Please find below the density of states near the Fermi level and work function of 9 films that contain germanium, which I calculated with PBE in CP2K. All structures had first been relaxed with PBEsol, and the calculations were made on those.

```
crystal          crystal structure    film  DOS within 0.2 eV of the Fermi level (states/eV per atom)  work function (eV)
PtIrSiGe(100)               Pmn2_1   5.4 Å                                                       0.49               4.823
TaGe2(0001)                 P6_222  17.9 Å                                                       0.57               4.503
Si2Ge3Pb(010)                 Imm2  12.2 Å                                                       0.20               4.440
TiSiGe(001)                   P2/c   6.0 Å                                                       0.69               4.549
W3Si4Ge2(001)                 C2/m  13.5 Å                                                       0.46               4.123
Ni2SiGe(010)                Pmn2_1   5.3 Å                                                       0.64               4.409
NiPtSiGe(110)                 P4mm   9.5 Å                                                       0.25               4.883
NiPtGe2(010)                Pmc2_1  11.9 Å                                                       0.54               4.573
NiPd2IrGe2(001)              P-4m2   6.4 Å                                                       0.71               4.623
```

Across these crystals, the density of states near the Fermi level and the work function vary without any clear relation to each other. In the table, NiPd2IrGe2(001) has the highest density of states near the Fermi level and Si2Ge3Pb(010) the lowest density of states near the Fermi level, with values of 0.71 states/eV per atom and 0.20 states/eV per atom respectively.